Below are the bulk modulus and transverse speed of sound of 12 crystals that contain vanadium, as calculated using PET-OMat-S in UPET. Unlike the other columns, the mean atomic mass is fixed by the formula and not calculated.

```
crystal            bulk modulus (GPa)  transverse speed of sound (km/s)  mean atomic mass (u)
KV2SbO8 (R-3)                      19                              2.76                 32.56
Y3VO6 (P-62m)                     107                              2.65                 41.37
V12Si2GeSn (Fm-3)                 163                              2.88                 53.68
NbV2WSi8 (Pmmm)                   175                              4.56                 50.28
VAlFe2 (Heusler)                  216                              4.44                 47.40
Hf2TiV2N5 (Immm)                  239                              3.81                 57.68
ZrVN2 (P4/mmm)                    240                              4.54                 42.55
ZrTi2V2N5 (Cm)                    246                              3.68                 35.89
VB2 (P6/mmm)                      275                              6.75                 24.19
TiTaVC3 (I4mm)                    276                              4.65                 52.63
NbVCN (Pmm2)                      306                              5.17                 42.47
VW2CN2 (P3m1)                     341                              3.97                 76.44
```

Crystals whose transverse speed of sound is higher mostly show a higher bulk modulus as well. Compare NbV2WSi8 with ZrTi2V2N5: transverse speed of sound 4.56 km/s against 3.68 km/s, bulk modulus 175 GPa against 246 GPa. Here the higher transverse speed of sound comes with a lower bulk modulus, contrary to the tendency. The transverse speed of sound ranges from 2.65 km/s for Y3VO6 to 6.75 km/s for VB2.